### Debye temperature and formation energy for crystals that contain palladium

For 8 crystals that contain palladium, I calculated the Debye temperature and formation energy with PET-OMAD-S, using UPET 0.3.1. The values are collected below. The mean atomic mass follows from the formula alone and was not calculated.

| crystal | structure | elastic Debye temperature (K) | mean atomic mass (u) | formation energy (eV/atom) |
|---|---|---|---|---|
| PdPt3 | Cu3Au type | 231.06 | 172.91 | -0.04 |
| PdPtTe4 | P2_1/c | 170.24 | 135.32 | -0.27 |
| PdPtSe4 | Pca2_1 | 183.84 | 102.90 | -0.27 |
| Pd2SiGe | P2_1/c | 328.98 | 78.39 | -0.57 |
| PdSeS | P2_13 | 217.21 | 72.48 | -0.29 |
| ZrVPd2Si4 | Pmmm | 346.07 | 58.42 | -0.58 |
| Al2Pd | antifluorite | 379.93 | 53.46 | -0.60 |
| PdSi4 | Ccce | 444.07 | 43.75 | -0.11 |

Of the crystals listed, PdSi4 has the highest Debye temperature, at 444.07 K, while PdPtTe4 has the lowest, at 170.24 K. The mean atomic mass and the Debye temperature broadly move in opposite directions. Crystals with a higher mean atomic mass mostly have a lower Debye temperature. This does not hold for PdPt3 and PdPtSe4. Although the mean atomic mass of PdPt3 is higher (172.91 u compared with 102.90 u), its Debye temperature is higher (231.06 K compared with 183.84 K).